**Crystals that contain molybdenum: longitudinal speed of sound and Young's modulus**

This table brings together 10 crystals that contain molybdenum and their longitudinal speed of sound and Young's modulus. The numbers come from LDA calculations run in the unnamed plane-wave code.

| crystal | structure | longitudinal speed of sound (km/s) | Young's modulus (GPa) |
|---|---|---|---|
| Ca2WMoO8 | I-4 | 5.0 | 88.06 |
| CaMoO4 | I4_1/a | 5.7 | 101.06 |
| MnMo | CsCl type | 6.3 | 191.62 |
| W2MoSn6 | C222 | 4.7 | 206.05 |
| WMo2Sn6 | C222 | 4.9 | 208.85 |
| MoSn2 | P6_222 | 5.1 | 210.42 |
| ReMoO6 | P4/mnc | 6.8 | 268.10 |
| MoSi2 | P6_222 | 8.3 | 394.29 |
| WMoO4 | Cmmm | 7.7 | 399.40 |
| W3Mo5N8 | Pmm2 | 7.7 | 600.58 |

Looking down the Young's modulus column, the largest value belongs to W3Mo5N8 (600.58 GPa) and the smallest to Ca2WMoO8 (88.06 GPa). On the whole, crystals with a higher Young's modulus also have a higher longitudinal speed of sound, though not every pair follows this. Not every crystal fits, though. WMo2Sn6 has a higher Young's modulus than CaMoO4 (208.85 GPa against 101.06 GPa), yet a lower longitudinal speed of sound (4.9 km/s against 5.7 km/s). W2MoSn6 and Ca2WMoO8 also go against the trend: W2MoSn6 has the higher Young's modulus (206.05 GPa against 88.06 GPa), yet its longitudinal speed of sound of 4.7 km/s is lower than the 5.0 km/s of Ca2WMoO8.